## Calculated values: isotopically pure lattice thermal conductivity at 300 K, elastic constant C44 and minimum optical phonon frequency of crystals of four elements

Calculations with PBEsol in the unnamed code supplied the isotopically pure lattice thermal conductivity at 300 K, elastic constant C44 and minimum optical phonon frequency of the 6 crystals of four elements shown in the table.

```
crystal             lattice thermal conductivity at 300 K, single isotopes (W/(m K))  C44 (GPa)  min. optical phonon at Γ (cm⁻¹)
Mg2Zn2TeS3 (P3m1)                                                               5.08      15.84                            35.20
Zn2Cd2TeS3 (P3m1)                                                               2.05      16.56                            25.88
Mg2AlAgSe4 (I-42m)                                                              2.47      22.06                            42.53
AlIn5As2P4 (P3m1)                                                              10.93      24.92                            26.54
Ga5SbAs3P (R3m)                                                                19.27      35.87                            37.66
ZnCu2GeSe4 (I-4)                                                                7.51      40.36                            60.11
```

Among the crystals listed, ZnCu2GeSe4 has the highest elastic constant C44, at 40.36 GPa, and Mg2Zn2TeS3 the lowest elastic constant C44, at 15.84 GPa. A higher elastic constant C44 tends to go with a higher isotopically pure lattice thermal conductivity at 300 K, although not in every case. Take Zn2Cd2TeS3 and Mg2Zn2TeS3. The elastic constant C44 of Zn2Cd2TeS3 is higher, 16.56 GPa against 15.84 GPa, but its isotopically pure lattice thermal conductivity at 300 K, 2.05 W/(m K), is lower than that of Mg2Zn2TeS3, 5.08 W/(m K).